Crystals that contain nitrogen with their computed minimum direct gap, mean nearest-neighbour distance and Young's modulus

Listed are 8 crystals that contain nitrogen together with their minimum direct gap, mean nearest-neighbour distance and Young's modulus. The numbers come from calculations with PBEsol, run in the unnamed code. The mean atomic mass in the table is taken from the formula, not from the calculations.

```
crystal     structure  minimum direct gap (eV)  mean nearest-neighbour distance (Å)  Young's modulus (GPa)  mean atomic mass (u)
Sc4GaN5          C2/m                      1.2                                 2.19                 343.68                  32.0
YAlN2           P-6m2                      0.4                                 2.15                 143.06                  36.0
Sc5AlN6         P-6m2                      1.4                                 2.10                 192.81                  28.0
Ga3P2N         Cmc2_1                      1.7                                 2.10                 159.47                  47.5
Hf2N2O         Cmc2_1                      3.4                                 1.97                  59.02                  80.2
AlGa2In3N6         Cm                      0.7                                 1.97                 185.97                  49.6
Al3GaInN5         R3m                      1.1                                 1.92                 239.35                  33.6
B6PN5              Cm                      1.9                                 1.60                 674.60                  13.8
```

Looking down the table, you will see that a lower mean atomic mass mostly comes with a higher Young's modulus, although not in every case. The trend does not hold for AlGa2In3N6 compared with YAlN2. Although AlGa2In3N6 has the higher Young's modulus, 185.97 GPa against 143.06 GPa, its mean atomic mass of 49.6 u is higher than the 36.0 u of YAlN2. At 674.60 GPa, B6PN5 tops the table in Young's modulus, while Hf2N2O sits at the bottom with 59.02 GPa.